This page collects calculated work function and density of states near the Fermi level for 10 films that contain silicon. The calculations used optB86b-vdW in VASP. The crystal structures were relaxed beforehand with PBEsol.

```json
[
  {"crystal": "ZrCo2Si2(100)", "crystal structure": "I4/mmm", "film": "7.4 Å", "work function (eV)": 4.68, "DOS within 0.2 eV of the Fermi level (states/eV per atom)": 1.012},
  {"crystal": "TaSi2(0001)", "crystal structure": "–", "film": "9 Å, Si at the surface", "work function (eV)": 4.35, "DOS within 0.2 eV of the Fermi level (states/eV per atom)": 0.736},
  {"crystal": "LaCoSi(100)", "crystal structure": "P4/nmm", "film": "10.0 Å", "work function (eV)": 3.12, "DOS within 0.2 eV of the Fermi level (states/eV per atom)": 0.566},
  {"crystal": "TiSi2(001)", "crystal structure": "Fddd", "film": "10.6 Å", "work function (eV)": 3.86, "DOS within 0.2 eV of the Fermi level (states/eV per atom)": 0.564},
  {"crystal": "ZrCuSiAs(100)", "crystal structure": "P4/nmm", "film": "7.3 Å", "work function (eV)": 4.71, "DOS within 0.2 eV of the Fermi level (states/eV per atom)": 0.514},
  {"crystal": "ZrTiSi2Ge2(100)", "crystal structure": "C2", "film": "10.9 Å", "work function (eV)": 4.20, "DOS within 0.2 eV of the Fermi level (states/eV per atom)": 0.496},
  {"crystal": "NiSi2P3(100)", "crystal structure": "Imm2", "film": "10.5 Å", "work function (eV)": 5.41, "DOS within 0.2 eV of the Fermi level (states/eV per atom)": 0.447},
  {"crystal": "SnGeSiC(11-20)", "crystal structure": "R3m", "film": "5.6 Å", "work function (eV)": 4.92, "DOS within 0.2 eV of the Fermi level (states/eV per atom)": 0.443},
  {"crystal": "PdPtSi2(010)", "crystal structure": "Pmc2_1", "film": "18.0 Å", "work function (eV)": 4.94, "DOS within 0.2 eV of the Fermi level (states/eV per atom)": 0.423},
  {"crystal": "SiC(100)", "crystal structure": "Ama2", "film": "4.3 Å", "work function (eV)": 4.96, "DOS within 0.2 eV of the Fermi level (states/eV per atom)": 0.231}
]
```

Where the density of states near the Fermi level is higher, the work function is usually smaller. An example against the trend: ZrCo2Si2(100) has a density of states near the Fermi level of 1.012 states/eV per atom, TiSi2(001) one of 0.564 states/eV per atom. The work function of ZrCo2Si2(100) is 4.68 eV, which is larger than 3.86 eV for TiSi2(001). Of all entries, NiSi2P3(100) has the largest work function, 5.41 eV. LaCoSi(100) has the smallest one, 3.12 eV.